Calculated Debye temperature, volume per atom and Poisson's ratio of crystals of three elements

I computed the Debye temperature, volume per atom and Poisson's ratio of 9 crystals of three elements at the PET-OMat-S level with UPET, and the table below summarizes the values.

| crystal | structure | elastic Debye temperature (K) | volume per atom (Å³) | Poisson's ratio |
|---|---|---|---|---|
| Al3Ga4N7 | R3m | 716.07 | 11.276 | 0.235 |
| FeCoB2 | Pmma | 735.51 | 7.862 | 0.282 |
| TiNb2Al9 | C2/m | 603.55 | 15.979 | 0.203 |
| Zr5CrN6 | Pmmm | 615.10 | 11.681 | 0.271 |
| CoPt7Si8 | Pm | 316.47 | 14.851 | 0.342 |
| Th3YP8 | Pm | 344.63 | 21.131 | 0.250 |
| Ca3SiGe5 | R3 | 333.72 | 23.275 | 0.231 |
| Pd2Pt4Ge3 | Amm2 | 204.40 | 15.805 | 0.409 |
| Hf8C5N | C222 | 427.70 | 14.103 | 0.242 |

As a rule, though with some exceptions, I find a lower Debye temperature for crystals whose volume per atom is larger. This does not hold for TiNb2Al9 and CoPt7Si8. Although the volume per atom of TiNb2Al9 is larger (15.979 Å³ compared with 14.851 Å³), its Debye temperature of 603.55 K is higher than the 316.47 K of CoPt7Si8. For TiNb2Al9 and Pd2Pt4Ge3 I obtain nearly equal volumes per atom (15.979 Å³ and 15.805 Å³) but distinctly different Debye temperatures, namely 603.55 K and 204.40 K. I obtain the highest Debye temperature for FeCoB2, with 735.51 K, and the lowest for Pd2Pt4Ge3, with 204.40 K.